**Table of minimum direct gaps for crystals that contain cadmium**

The following data cover 6 crystals that contain cadmium. Their minimum direct gaps were calculated with HSE12s, using VASP 6.6.1. The structures used had previously been relaxed with PBEsol. The mean atomic mass is not a calculated result but follows from the formula.

| crystal | structure | mean atomic mass (u) | minimum direct gap (eV) |
|---|---|---|---|
| LiInCd2Se4 | I-42m | 83 | 2.23 |
| NaInCd2Se4 | I-42m | 85 | 2.02 |
| InCd2CuSe4 | I-42m | 90 | 1.21 |
| InCd2AgSe4 | I-42m | 95 | 1.32 |
| InCd2AuSe4 | I-42m | 107 | 0.71 |
| CdTe | P3_121 | 120 | 1.14 |

On the whole, a higher mean atomic mass goes with a smaller minimum direct gap. InCd2AgSe4 is an exception: its mean atomic mass is higher than that of InCd2CuSe4 (95 u against 90 u), yet its minimum direct gap is larger (1.32 eV against 1.21 eV). The minimum direct gap ranges from 0.71 eV for InCd2AuSe4 to 2.23 eV for LiInCd2Se4. Calculations of this kind do not show whether all of these crystals can be made, and some of them exist only on paper.